**A table of band gaps for crystals of the CsCl type**

We report the band gaps of 10 crystals of the CsCl type, calculated at the LDA level with the unnamed plane-wave code. Mean atomic masses are taken from the chemical formulas rather than from the calculations.

| crystal | mean atomic mass (u) | band gap (eV) |
|---|---|---|
| AuCd | 154.69 | 0.00 |
| ZnAu | 131.18 | 0.00 |
| MnRh | 78.92 | 0.00 |
| ZnNi | 62.04 | 0.00 |
| FeCo | 57.39 | 0.00 |
| LiBr | 43.42 | 3.08 |
| LiCl | 21.20 | 4.50 |
| MgO | 20.15 | 2.84 |
| LiF | 12.97 | 8.30 |
| NaH | 12.00 | 0.56 |

Replacing one element by its heavier group neighbours lowers the band gap each time: LiF 8.30 eV, LiCl 4.50 eV, LiBr 3.08 eV. The band gap and the mean atomic mass broadly move in opposite directions: where the band gap is larger, the mean atomic mass is mostly lower. LiCl and NaH go against this trend: LiCl has the larger band gap of the two (4.50 eV against 0.56 eV), yet its mean atomic mass is higher (21.20 u against 12.00 u). For the 3 crystals that contain lithium, the band gap averages 5.29 eV. The other crystals average 0.49 eV.